Below are the densities of states near the Fermi level of 9 crystals of three elements. The values come from PBE calculations done in GPAW, not from measurement. All structures were first relaxed with PBEsol and then used as they were. The mean atomic mass is not a result of the calculations. It follows directly from the formula.

\begin{tabular}{lrr}
\hline
crystal & mean atomic mass (u) & DOS within 0.2 eV of the Fermi level (states/eV per atom) \\
\hline
Ti2Al5Pt (P2) & 53.22 & 0.564 \\
TiWO5 (Amm2) & 44.53 & 0.081 \\
TiNbN2 (I4\_1/amd) & 42.20 & 0.456 \\
Al4Ni2W3 (C222) & 86.31 & 0.719 \\
Al3NiCu3 (Cm) & 47.18 & 0.239 \\
Sc6NiTe2 (P-62m) & 64.85 & 1.264 \\
TiMoN (I4\_1md) & 52.61 & 0.828 \\
Zr2PbO3 (P-6m2) & 72.94 & 0.554 \\
ScAl2P3 (P-6m2) & 31.97 & 0.186 \\
\hline
\end{tabular}

Of all entries, Sc6NiTe2 has the highest density of states near the Fermi level (1.264 states/eV per atom), while TiWO5 has the lowest (0.081 states/eV per atom). In most cases, the crystal with the higher density of states near the Fermi level also has the higher mean atomic mass.

Against the tendency, the mean atomic mass of TiMoN is lower than that of Zr2PbO3 (52.61 u against 72.94 u), even though TiMoN has the higher density of states near the Fermi level (0.828 states/eV per atom against 0.554 states/eV per atom). Likewise, Sc6NiTe2 has a higher density of states near the Fermi level than Al4Ni2W3, at 1.264 states/eV per atom compared with 0.719 states/eV per atom, and still its mean atomic mass is lower, with 64.85 u for Sc6NiTe2 against 86.31 u for Al4Ni2W3.